**Crystals that contain silver: computed minimum optical phonon frequency and band gap**

Each row is one of 11 crystals that contain silver. The columns hold the minimum optical phonon frequency and band gap. We calculated them in VASP with AM05.

| crystal | structure | min. optical phonon at Γ (cm⁻¹) | band gap (eV) |
|---|---|---|---|
| MgAgSb | half-Heusler | 136.3 | 0.000 |
| AgAu | P4/mmm | 102.2 | 0.000 |
| CuAg | Pmmn | 77.4 | 0.000 |
| LaAg2 | P6/mmm | 75.5 | 0.000 |
| AlAgTe2 | P3m1 | 57.9 | 0.000 |
| KAg2Sb | Heusler | 45.3 | 0.000 |
| AlAgS2 | P3m1 | 41.2 | 1.837 |
| LiAgF2 | P3m1 | 39.8 | 1.682 |
| AgGaS2 | I-42d | 36.2 | 1.028 |
| CuAgCl2 | R3m | 21.4 | 0.413 |
| LiAgF2 | P6_3/mmc | 21.1 | 1.677 |

The band gap and the minimum optical phonon frequency mostly move in opposite directions here. Where the band gap is larger, the minimum optical phonon frequency is usually lower. Take AlAgS2 and CuAgCl2. The band gap of AlAgS2 is larger, 1.837 eV against 0.413 eV. But its minimum optical phonon frequency is higher, 41.2 cm⁻¹ against 21.4 cm⁻¹. MgAgSb has the highest minimum optical phonon frequency in the table, at 136.3 cm⁻¹. LiAgF2 (P6_3/mmc) has the lowest minimum optical phonon frequency, at 21.1 cm⁻¹.